## Table: distance to the site's neighbours and change in volume per atom of point defects in crystals that contain phosphorus

Here you find 8 point defects in crystals that contain phosphorus, each with its distance to the site's neighbours and change in volume per atom. These numbers come from PBE calculations run in Quantum ESPRESSO.

```
crystal     crystal structure                                             defect  mean distance to neighbours (Å)  change in volume (%)
GaP                  wurtzite                                             25% Cd                            2.555                  4.58
AlP                     I-4m2  12.5% Pb, −0.8% biaxial strain in the (001) plane                            2.623                  3.27
GaIn2As2P                P3m1                         Pb-doped, cell of 24 atoms                            2.733                  1.89
Al3In3P2N4               P3m1                                           11.1% Ge                            2.505                  1.41
AlGa5Sb3P3               P3m1                                             20% Ge                            2.534                  1.32
AlIn5P6                    Pm                         As-doped, cell of 24 atoms                            2.632                  0.93
MgSnP2                   P3m1                          O-doped, cell of 36 atoms                            2.360                 -2.57
Ti2PBr                  P-6m2                                              25% S                            2.607                 -3.06
```

Knowing the change in volume per atom of a crystal here does not tell you much about its distance to the site's neighbours. The largest distance to the site's neighbours in the table belongs to Pb-doped GaIn2As2P, with 2.733 Å, and the smallest to O-doped MgSnP2, with 2.360 Å.